Here we compare 10 germanium-doped crystals that contain nitrogen. For each one the table gives the maximum atomic spin moment and distance to the site's neighbours. The values come from PBE calculations in VASP.

| crystal | crystal structure | defect | max. spin moment of an atom (μB) | mean distance to neighbours (Å) |
|---|---|---|---|---|
| BN | – | Ge-doped, sheet, cell of 32 atoms | 0.30 | 1.826 |
| AlGaB4N6 | P3m1 | Ge-doped, cell of 48 atoms | 0.29 | 1.922 |
| GaAlN2 | P-4m2 | Ge-doped, cell of 32 atoms | 0.28 | 2.296 |
| ScN | zinc blende | Ge-doped, cell of 32 atoms | 0.28 | 2.572 |
| Al3P2N | P3m1 | Ge-doped, cell of 24 atoms | 0.21 | 2.509 |
| Y2CBrN3 | Cmmm | Ge-doped, cell of 28 atoms | 0.20 | 2.745 |
| AlN | wurtzite | Ge-doped, −1.5% biaxial strain in the (0001) plane, cell of 36 atoms | 0.20 | 2.027 |
| Al5GaN6 | R3 | Ge-doped, cell of 48 atoms | 0.19 | 2.039 |
| Na3BN2 | P2_1/c | Ge-doped, cell of 24 atoms | 0.19 | 1.772 |
| V3Sb3N8 | R3 | Ge-doped, cell of 28 atoms | 0.18 | 2.385 |

Ge-doped Y2CBrN3 has the largest distance to the site's neighbours in the table, at 2.745 Å. Ge-doped Na3BN2 has the smallest, at 1.772 Å. The maximum atomic spin moment neither rises nor falls in any clear way with the distance to the site's neighbours here. The 3 crystals that contain boron have a mean distance to the site's neighbours of 1.840 Å. The others have a mean of 2.368 Å.